### A table of crystals of space group P3m1 with their lattice parameter a and Poisson's ratio

Below are 17 crystals of space group P3m1. Their lattice parameter a and Poisson's ratio come from r2SCAN+D3(BJ) calculations carried out in GPAW.

| crystal | a (Å) | Poisson's ratio |
|---|---|---|
| HfSeS | 3.689 | 0.22 |
| SnSeS | 3.740 | 0.24 |
| AlGaIn2Te4 | 4.178 | 0.24 |
| ZrHfS4 | 3.652 | 0.25 |
| HfPtS4 | 3.579 | 0.25 |
| Al4Se3S | 3.700 | 0.25 |
| GaIn3Se4 | 3.948 | 0.26 |
| Al3BAs2P2 | 3.763 | 0.26 |
| AlGaInP3 | 3.951 | 0.27 |
| AlGaInAs3 | 4.082 | 0.27 |
| LaAlTe3 | 4.408 | 0.28 |
| Zn4TeS3 | 3.905 | 0.30 |
| LaInTe3 | 4.564 | 0.31 |
| Zn3HgSe2S2 | 3.964 | 0.33 |
| Mg3HgSe2S2 | 4.146 | 0.36 |
| ZnCd2Te2S | 4.319 | 0.37 |
| ZnHg2Te2S | 4.335 | 0.38 |

Crystals with a larger lattice parameter a mostly have a higher Poisson's ratio as well. AlGaIn2Te4 and Zn4TeS3 go against this tendency: AlGaIn2Te4 has the larger lattice parameter a (4.178 Å against 3.905 Å), yet its Poisson's ratio, 0.24, is lower than that of Zn4TeS3, 0.30. The lattice parameter a is 3.948 Å for GaIn3Se4 and 3.964 Å for Zn3HgSe2S2, nearly the same. The Poisson's ratio, however, is 0.26 for GaIn3Se4 and 0.33 for Zn3HgSe2S2.